Computed distance to the site's neighbours, change in volume per atom and density of states near the Fermi level of hafnium-doped crystals

We calculated the distance to the site's neighbours, change in volume per atom and density of states near the Fermi level of 11 hafnium-doped crystals. The method was r2SCAN, and the program was the unnamed code. The results are in the table.

```
crystal   crystal structure                                                               defect  mean distance to neighbours (Å)  change in volume (%)  DOS within 0.4 eV of the Fermi level (states/eV per atom)
YSc4N5               I4/mmm                                           Hf-doped, cell of 50 atoms                            2.222                 -1.36                                                      0.072
Pa3Sb4                I-43d                                           Hf-doped, cell of 28 atoms                            3.091                 -1.07                                                      2.084
Zr5Ga2C3               R-3m                                           Hf-doped, cell of 30 atoms                            2.372                 -0.26                                                      0.294
ZrMo2              I4_1/amd  Hf-doped, −0.8% biaxial strain in the (001) plane, cell of 24 atoms                            3.163                 -0.18                                                      0.574
Au                      fcc                                           Hf-doped, cell of 27 atoms                            2.895                  0.71                                                      0.345
Nb4Al3               P6/mmm                                           Hf-doped, cell of 28 atoms                            3.083                  0.76                                                      0.733
W                     Pm-3n                                           Hf-doped, cell of 32 atoms                            2.871                  0.78                                                      0.436
Ti2NbAl9               C2/m                                           Hf-doped, cell of 36 atoms                            2.853                  0.99                                                      0.316
Ti2In5               P4/mbm                                           Hf-doped, cell of 28 atoms                            3.050                  1.09                                                      0.614
Ir                      fcc                                           Hf-doped, cell of 27 atoms                            2.725                  1.20                                                      0.856
TiB                    Pnma                                           Hf-doped, cell of 32 atoms                            2.433                  1.48                                                      0.486
```

The distance to the site's neighbours ranged from 2.222 Å for Hf-doped YSc4N5 to 3.163 Å for Hf-doped ZrMo2. A larger distance to the site's neighbours generally went with a higher density of states near the Fermi level. This was a tendency, not a strict rule. An exception appeared with Hf-doped ZrMo2. Its distance to the site's neighbours of 3.163 Å exceeded the 2.725 Å of Hf-doped Ir. Its density of states near the Fermi level of 0.574 states/eV per atom was nonetheless lower than that of Hf-doped Ir, which was 0.856 states/eV per atom. Another case went against the trend. We compared Hf-doped Au with Hf-doped TiB. The distance to the site's neighbours was larger for Hf-doped Au (2.895 Å against 2.433 Å). The density of states near the Fermi level of Hf-doped Au was lower than that of Hf-doped TiB, though (0.345 states/eV per atom against 0.486 states/eV per atom). The distance to the site's neighbours was almost equal for Hf-doped Pa3Sb4 (3.091 Å) and Hf-doped Nb4Al3 (3.083 Å). The density of states near the Fermi level was not: 2.084 states/eV per atom and 0.733 states/eV per atom.